# Electron affinity, ionisation energy and band gap of films that contain chlorine

Below are electron affinity, ionisation energy and band gap of 7 films that contain chlorine, calculated with HSE06 using Quantum ESPRESSO 7.5. The crystal structures were relaxed beforehand with r2SCAN.

| crystal | crystal structure | film | electron affinity (eV) | ionisation energy (eV) | band gap (eV) |
|---|---|---|---|---|---|
| YH2Cl(11-20) | P6/mmm | 7.6 Å | 2.92 | 5.86 | 2.94 |
| CsAgCl2(001) | Cmcm | 5.5 Å | 2.17 | 6.44 | 4.27 |
| BaClF(100) | P4/nmm | 6.5 Å | 0.96 | 6.63 | 5.67 |
| LiCl(110) | rock salt | 5.4 Å | 1.50 | 7.23 | 5.73 |
| CdCl2(001) | Pnnm | 9.7 Å | 4.61 | 8.22 | 3.61 |
| CaCl2(001) | Pnnm | 4.1 Å | 2.09 | 8.94 | 6.85 |
| Ca3Cl2F4(111) | – | 9 Å, Cl at the surface | 2.65 | 9.56 | 6.91 |

At the top of the range in ionisation energy stands Ca3Cl2F4(111) with 9.56 eV. At the bottom stands YH2Cl(11-20) with 5.86 eV. On the whole, ionisation energy follows band gap: where the band gap is larger, the ionisation energy tends to be higher. Compare BaClF(100) with CdCl2(001). BaClF(100) has the larger band gap, 5.67 eV against 3.61 eV, and still its ionisation energy of 6.63 eV is lower than the 8.22 eV of CdCl2(001).